# Calculation record: degree of spin polarisation near the Fermi level and net spin moment per atom of crystals of three elements

Listed below are 14 crystals of three elements with their degree of spin polarisation near the Fermi level and net spin moment per atom, calculated in VASP 6.6.1 at the BLYP level. Structural relaxation was done in advance, with PBE.

| crystal | structure | degree of spin polarisation (%) | net moment per atom (μB) |
|---|---|---|---|
| CsMn2B2 | I4/mmm | 15.33 | 0.705 |
| NbMoO4 | I-4m2 | 35.94 | 0.437 |
| CsMn2P2 | I4/mmm | 68.52 | 0.721 |
| VHI | P6_3/mmc | 100.00 | 1.000 |
| CuHg2Ru | P4/mmm | 46.46 | 0.239 |
| CoCuHg2 | P4/mmm | 60.75 | 0.284 |
| CoIr2Ru | C2/m | 5.67 | 0.305 |
| MnPtSb | half-Heusler | 82.34 | 1.336 |
| MgVHg6 | P-6m2 | 38.70 | 0.388 |
| TiHI | P6_3/mmc | 98.26 | 0.667 |
| NbVO4 | I-4m2 | 88.35 | 0.312 |
| TiNbO4 | I-4m2 | 70.55 | 0.106 |
| CsMn2Bi2 | I4/mmm | 15.69 | 1.607 |
| CrHI | P6_3/mmc | 100.00 | 1.333 |

The net spin moment per atom ranges from 0.106 μB for TiNbO4 to 1.607 μB for CsMn2Bi2. The table shows no clear relation between the net spin moment per atom and the degree of spin polarisation near the Fermi level.